For 11 point defects in crystals that contain indium, the substitution energy, change in volume per atom and distance to the site's neighbours were calculated with the unnamed plane-wave code at the PBEsol level and are given in the table.

| crystal | crystal structure | defect | substitution energy (eV) | change in volume (%) | mean distance to neighbours (Å) |
|---|---|---|---|---|---|
| In2Si2O7 | C2/m | Zr-doped, cell of 44 atoms | -3.6 | 1.105 | 2.1050 |
| InCdSbTe | R3m | Bi-doped, cell of 28 atoms | 0.3 | 0.988 | 2.8682 |
| GaIn3O6 | R3 | Zr-doped, cell of 40 atoms | -4.3 | 0.939 | 2.1203 |
| Al2In5Sb3As4 | R3m | Ga-doped, cell of 42 atoms | 0.2 | 0.050 | 2.6164 |
| InNi3Sn2 | P6/mmm | Mg-doped, cell of 36 atoms | 0.0 | -0.257 | 2.6358 |
| Mg2InAgTe4 | I-42m | Ge-doped, cell of 32 atoms | 1.2 | -0.411 | 2.7454 |
| GaIn3As4 | R3m | P-doped, cell of 32 atoms | -0.1 | -0.681 | 2.5081 |
| AlGaInP3 | P3m1 | Zn-doped, cell of 24 atoms | 1.2 | -0.718 | 2.3630 |
| AlGaIn2As2P2 | Fmm2 | Fe-doped, cell of 32 atoms | 2.1 | -0.793 | 2.3278 |
| AlGaIn2SbAs3 | Pm | Fe-doped, cell of 32 atoms | 2.0 | -1.008 | 2.4127 |
| In2SbAs | R3m | Si-doped, cell of 28 atoms | 0.9 | -1.978 | 2.5660 |

For most crystals in the table, a larger change in volume per atom corresponds to a lower substitution energy. One exception is Bi-doped InCdSbTe. Its change in volume per atom is larger than that of P-doped GaIn3As4 (0.988 % against -0.681 %), but its substitution energy, 0.3 eV, is higher than that of P-doped GaIn3As4, -0.1 eV. Fe-doped AlGaIn2As2P2 and Si-doped In2SbAs also deviate from the trend: Fe-doped AlGaIn2As2P2 has the larger change in volume per atom (-0.793 % against -1.978 %), but its substitution energy is higher (2.1 eV against 0.9 eV). For the 4 crystals that contain aluminium, the mean substitution energy is 1.4 eV. The rest have a mean of -0.8 eV. Fe-doped AlGaIn2As2P2 has the highest substitution energy (2.1 eV) and Zr-doped GaIn3O6 the lowest (-4.3 eV). The energies listed are for neutral defects, where atoms are exchanged with the pure elements.